Computed defect formation energy, outward shift of the neighbours and maximum shift of a host atom for a set of calcium vacancies

For 12 calcium vacancies I computed the defect formation energy, outward shift of the neighbours and maximum shift of a host atom with r2SCAN in the unnamed plane-wave code. The table gives the results.

```
crystal      crystal structure                                                               defect  defect formation energy (eV)  mean outward shift of neighbours (Å)  max. shift of a host atom (Å)
CaLaSn                P6_3/mmc                                         Ca vacancy, cell of 35 atoms                         0.719                                 −0.19                          0.392
Ca2In8Ag                P4/mmm                                         Ca vacancy, cell of 32 atoms                         1.799                                 −0.11                          0.206
Ca3Ag3SbAs2              P-62m                                         Ca vacancy, cell of 26 atoms                         3.486                                 −0.05                          0.301
CaAu5                    F-43m                                         Ca vacancy, cell of 23 atoms                         3.322                                 −0.03                          0.361
SrCaCu2P2                P-3m1                                         Ca vacancy, cell of 23 atoms                         3.772                                 −0.03                          0.089
Ca3Zn2Cu2P4              P-3m1                  Ca vacancy (next to 6 Cu and 6 P), cell of 32 atoms                         3.823                                 −0.01                          0.052
CaHfNi2C2                P-4m2                                         Ca vacancy, cell of 23 atoms                         4.062                                  0.00                          0.096
CsCaH3                    R-3m  Ca vacancy, −1% biaxial strain in the (111) plane, cell of 44 atoms                         7.702                                  0.09                          0.151
Ca2Si                     Pnma                           Ca vacancy (3-fold site), cell of 23 atoms                         2.888                                  0.17                          0.271
Ca2CuBr2O2                   –                                  Ca vacancy, sheet, cell of 27 atoms                         6.641                                  0.18                          0.222
CaLa2S4                  I-42d                                         Ca vacancy, cell of 27 atoms                         5.928                                  0.20                          0.652
CaFeSeO                   Pnma                                         Ca vacancy, cell of 31 atoms                         4.381                                  0.34                          0.371
```

Crystals with a larger outward shift of the neighbours mostly have a higher defect formation energy as well. The Ca vacancy in Ca2Si and the Ca vacancy in SrCaCu2P2 go against this. The Ca vacancy in Ca2Si has the larger outward shift of the neighbours of the two (0.17 Å against −0.03 Å), but its defect formation energy of 2.888 eV is lower than the 3.772 eV of the Ca vacancy in SrCaCu2P2. At the top of the range in defect formation energy is the Ca vacancy in CsCaH3 with 7.702 eV, at the bottom the Ca vacancy in CaLaSn with 0.719 eV. Each defect is neutral, and its energy assumes that atoms are exchanged with the pure elements.